Minimum direct gaps of crystals of space group P4/mmm

This entry covers 14 crystals of space group P4/mmm. Their minimum direct gaps come from LDA calculations run in FLEUR. Each crystal structure had first been relaxed with PBE, and these calculations build on that. Keep in mind that the mean atomic mass comes straight from the formula, not from the calculations.

| crystal | minimum direct gap (eV) | mean atomic mass (u) |
|---|---|---|
| InHF2 | 1.695 | 38.46 |
| CaTi2PbO6 | 1.955 | 43.90 |
| Rb2IBr | 3.041 | 94.44 |
| SiPbB12 | 0.381 | 26.07 |
| CaTi2SnO6 | 1.726 | 35.05 |
| BaCaHf2O6 | 3.704 | 63.04 |
| Ba2ZrHfO6 | 3.341 | 64.04 |
| Na6IBrO2 | 1.784 | 37.67 |
| ScAlN2 | 0.613 | 24.99 |
| CaZr2SnO6 | 2.554 | 43.72 |
| Ca2ZrSnO6 | 2.782 | 38.61 |
| SnPbB12 | 0.760 | 32.55 |
| Ba2ScTaO6 | 1.189 | 59.66 |
| Ca6BiPCl6 | 1.543 | 49.51 |

The minimum direct gap ranges from 0.381 eV for SiPbB12 up to 3.704 eV for BaCaHf2O6. In general, where the minimum direct gap is larger, the mean atomic mass is higher too, with some exceptions.

It does not hold for Na6IBrO2 and Ba2ScTaO6. Here the crystal with the larger minimum direct gap, Na6IBrO2 (1.784 eV against 1.189 eV), is also the one whose mean atomic mass is lower (37.67 u against 59.66 u). The 3 crystals that contain zirconium have a mean minimum direct gap of 2.892 eV, the others one of 1.672 eV.